## Density of states near the Fermi level and maximum atomic spin moment in films that contain arsenic

The table below lists 16 films that contain arsenic. For each crystal it gives the density of states near the Fermi level and maximum atomic spin moment. All values were calculated with r2SCAN in the unnamed plane-wave code. The crystal structures were relaxed before these calculations. This was done with another method, PBEsol.

| crystal | crystal structure | film | DOS within 0.2 eV of the Fermi level (states/eV per atom) | max. spin moment of an atom (μB) |
|---|---|---|---|---|
| EuFe2As2(101) | I4/mmm | 11.0 Å | 0.876 | 6.72 |
| Mn3As2(010) | C2/m | 3.5 Å | 0.692 | 3.51 |
| Ba3Mn6As2P4(101) | – | 11 Å, As at the surface | 0.501 | 3.12 |
| MnCrAs2(010) | – | 12 Å, Cr at the surface | 0.563 | 2.97 |
| Mn4AsP3(100) | – | 10 Å, As at the surface | 0.408 | 2.86 |
| BaCr2As2(101) | I4/mmm | 7.6 Å | 0.431 | 2.84 |
| VMn2CrAs4(010) | – | 12 Å, V at the surface | 0.721 | 2.69 |
| Mn2CrMoAs4(010) | – | 12 Å, Mo at the surface | 0.597 | 2.68 |
| Mn2CrFeAs4(010) | – | 12 Å, Fe at the surface | 0.567 | 2.66 |
| LaMnAs(100) | – | 8 Å, La at the surface | 0.769 | 2.64 |
| LaYMn2As2(100) | – | 8 Å, Y at the surface | 0.856 | 2.60 |
| KFe2As2(101) | I4/mmm | 7.1 Å | 0.607 | 2.41 |
| CaFe2As2(100) | I4/mmm | 7.9 Å | 0.545 | 2.31 |
| ThCo2As2(100) | P4/nmm | 6.2 Å | 0.503 | 1.31 |
| Th2Co3NiAs4(100) | – | 8 Å, Ni at the surface | 0.498 | 0.91 |
| Th2Co3RuAs4(100) | – | 8 Å, Ru at the surface | 0.543 | 0.82 |

The density of states near the Fermi level and the maximum atomic spin moment do not follow each other in any clear way. Knowing one does not tell you the other in this table. Which crystal has the highest density of states near the Fermi level? The answer is EuFe2As2(101), with 0.876 states/eV per atom. The lowest density of states near the Fermi level is found for Mn4AsP3(100), with 0.408 states/eV per atom.